# Table of mean nearest-neighbour distance, minimum direct gap, effective hole mass and effective electron mass: crystals of space group R-3c that contain sulfur

The table below lists the mean nearest-neighbour distance, minimum direct gap, effective hole mass and effective electron mass of 10 crystals of space group R-3c that contain sulfur, as calculated with PBEsol in VASP 6.6.1.

| crystal | mean nearest-neighbour distance (Å) | minimum direct gap (eV) | hole mass (mₑ) | electron mass (mₑ) |
|---|---|---|---|---|
| CaCS3 | 1.9275 | 1.627 | 1.18 | 0.843 |
| ScBS3 | 1.9644 | 1.797 | 0.53 | 0.795 |
| LaAlS3 | 2.4707 | 1.335 | 0.45 | 0.751 |
| YAlS3 | 2.4332 | 1.331 | 0.44 | 0.663 |
| LaCrS3 | 2.4477 | 0.399 | 0.19 | 0.625 |
| CdCS3 | 1.8972 | 1.413 | 0.88 | 0.494 |
| ZnCS3 | 1.8611 | 0.998 | 0.74 | 0.380 |
| AlGaS3 | 2.2557 | 1.400 | 0.35 | 0.343 |
| ZrHgS3 | 2.4871 | 0.998 | 0.43 | 0.331 |
| AlInS3 | 2.4087 | 1.248 | 0.31 | 0.126 |

Of all the crystals listed, ZrHgS3 has the largest mean nearest-neighbour distance (2.4871 Å) and ZnCS3 the smallest (1.8611 Å). Crystals with a larger effective hole mass mostly have a smaller mean nearest-neighbour distance. An exception is LaAlS3: its effective hole mass is larger than that of AlGaS3 (0.45 mₑ against 0.35 mₑ), yet its mean nearest-neighbour distance is larger (2.4707 Å against 2.2557 Å). Likewise, CaCS3 and ZnCS3 do not follow the pattern. The effective hole mass of CaCS3 is larger than that of ZnCS3 (1.18 mₑ and 0.74 mₑ respectively), whereas its mean nearest-neighbour distance is larger (1.9275 Å against 1.8611 Å).